Mean nearest-neighbour distance, band gap and formation energy of crystals of space group P3

The following table brings together 6 crystals of space group P3, with mean nearest-neighbour distance, band gap and formation energy for each, as calculated with PBE+D3(BJ) in the program VASP 6.6.1.

| crystal | mean nearest-neighbour distance (Å) | band gap (eV) | formation energy (eV/atom) |
|---|---|---|---|
| BiSbI3Cl3 | 2.83 | 2.18 | -0.858 |
| GaSbI3Cl3 | 2.60 | 1.71 | -0.855 |
| SbAsI3Cl3 | 2.59 | 2.41 | -0.704 |
| Al4TeSe2S | 2.43 | 1.14 | -0.615 |
| Al4Te2SeS | 2.50 | 0.87 | -0.481 |
| InSbI3Cl3 | 2.72 | 1.96 | -0.894 |

At one end of the range stands Al4Te2SeS, whose formation energy of -0.481 eV/atom is the highest here. At the other end is InSbI3Cl3, with -0.894 eV/atom. The mean nearest-neighbour distance and the formation energy tend to pull in opposite directions: where the mean nearest-neighbour distance is larger, the formation energy is usually lower. The trend does not always hold. BiSbI3Cl3 has a larger mean nearest-neighbour distance than InSbI3Cl3 (2.83 Å against 2.72 Å), yet its formation energy is higher: -0.858 eV/atom compared with -0.894 eV/atom.